For 16 crystals that contain rubidium, the density and volume per atom given below were calculated with PET-MAD-S 1.6 using UPET 0.3.1. The mean atomic mass follows directly from the composition and is not a result of the calculations.

```
crystal              structure  density (g/cm³)  volume per atom (Å³)  mean atomic mass (u)
Rb2SnPbI6               P4/mmm             4.25                49.189                125.82
CsRbSnI5F                 Imm2             4.29                42.641                110.07
CsRbSnI5Cl                Imm2             4.38                42.470                111.89
RbPbIBrCl                 Pmmm             4.19                42.386                106.98
RbK2Bi                 Heusler             3.82                40.505                 93.16
Cs3RbBr4                 Im-3m             4.24                39.385                100.48
RbK3Bi8                  P-4m2             7.16                36.253                156.22
RbHgBr3       cubic perovskite             5.06                34.483                105.15
RbK3Cl2F2                   Pm             2.32                27.887                 38.96
RbIn2Au4                I4/mcm            10.90                23.994                157.57
Rb3NaH4                   Pmmm             2.49                23.626                 35.43
RbTi2PC                   P4mm             3.22                23.136                 44.84
Rb2ScInF6                Fm-3m             3.81                19.373                 44.47
CsRb2KZr2F12              P3m1             3.96                17.532                 41.85
Rb4TiPtF12               P-3m1             4.67                16.058                 45.16
Rb2MgZnF6               P4/mmm             4.58                13.590                 37.46
```

Crystals with a higher mean atomic mass generally have a larger volume per atom. Although the mean atomic mass of RbIn2Au4 is higher than that of RbPbIBrCl (157.57 u against 106.98 u), its volume per atom is smaller (23.994 Å³ against 42.386 Å³). The volume per atom ranges from 13.590 Å³ for Rb2MgZnF6 to 49.189 Å³ for Rb2SnPbI6.